For 11 point defects in crystals that contain sulfur, the defect formation energy and density of states near the Fermi level were calculated with PBE+D3(BJ) in GPAW and are given in the table.

| crystal | crystal structure | defect | defect formation energy (eV) | DOS within 0.4 eV of the Fermi level (states/eV per atom) |
|---|---|---|---|---|
| Pt2Se3S | P3m1 | Se vacancy (site 2 of 3), cell of 23 atoms | 1.98 | 0.3 |
| NbWSe2S2 | P-6m2 | W vacancy, cell of 23 atoms | 6.08 | 0.7 |
| ZrHfTa2S8 | P2/m | S vacancy (next to 2 Hf and 1 Ta), cell of 23 atoms | 3.99 | 0.5 |
| Hf2Te2SeS | P3m1 | H interstitial, cell of 25 atoms | 0.76 | 0.2 |
| TaNbPdS6 | Cm | H interstitial, cell of 28 atoms | 0.02 | 0.2 |
| NbS2 | CdI2 type | Nb vacancy, +1% biaxial strain in the (0001) plane, cell of 26 atoms | 4.34 | 0.4 |
| GeSeS | P2/m | Ge vacancy (next to 4 S and 2 Se), cell of 23 atoms | 3.38 | 0.4 |
| TiSeS | P-3m1 | Se-on-S antisite, cell of 24 atoms | 0.46 | 0.3 |
| NbW3Se4S4 | P3m1 | W vacancy (site 2 of 3), cell of 35 atoms | 5.39 | 0.4 |
| LiTi3S6 | P-3m1 | Ti vacancy (site 1 of 2), cell of 29 atoms | 7.69 | 0.6 |
| NbMoS4 | P-6m2 | Mo interstitial, cell of 25 atoms | -0.46 | 0.4 |

The density of states near the Fermi level mostly increases along with the defect formation energy. This does not hold for the Se vacancy in Pt2Se3S and the Mo interstitial in NbMoS4. The defect formation energy of the Se vacancy in Pt2Se3S is higher, 1.98 eV against -0.46 eV, while its density of states near the Fermi level is lower, 0.3 states/eV per atom against 0.4 states/eV per atom. A further exception is found for the W vacancy in NbW3Se4S4 and the S vacancy in ZrHfTa2S8: the defect formation energy of the W vacancy in NbW3Se4S4 is higher (5.39 eV against 3.99 eV), yet its density of states near the Fermi level is lower than that of the S vacancy in ZrHfTa2S8 (0.4 states/eV per atom against 0.5 states/eV per atom). The highest defect formation energy in the table is found for the Ti vacancy in LiTi3S6 (7.69 eV), the lowest for the Mo interstitial in NbMoS4 (-0.46 eV). Defect energies are given for neutral defects, with atoms exchanged with the pure elements.